**Density and volume per atom of crystals of two elements from calculation**

Calculations with HSE06 in the unnamed code supply the density and volume per atom of the 11 crystals of two elements gathered in the following table. The mean atomic mass is given by the chemical formula alone and was not calculated.

| crystal | density (g/cm³) | volume per atom (Å³) | mean atomic mass (u) |
|---|---|---|---|
| BiSb (R3m) | 8.14 | 33.72 | 165.4 |
| Si3P4 (P6_3/m) | 2.31 | 21.35 | 29.7 |
| PdSn (NiAs type) | 9.33 | 20.04 | 112.6 |
| Al5Rh (I4/mcm) | 4.01 | 16.42 | 39.6 |
| Al5Cu (Pmmm) | 3.54 | 15.53 | 33.1 |
| Al5W (R32) | 5.80 | 15.20 | 53.1 |
| W3Ge4 (I4/mmm) | 13.32 | 15.00 | 120.3 |
| WO3 (ReO3 type) | 7.11 | 13.53 | 58.0 |
| AlCu3 (Cu3Au type) | 7.24 | 12.48 | 54.4 |
| RuO2 (rutile) | 7.22 | 10.20 | 44.4 |
| NiO (P4_2/mmc) | 6.40 | 9.69 | 37.3 |

No clear connection between the volume per atom and the mean atomic mass appears in these data.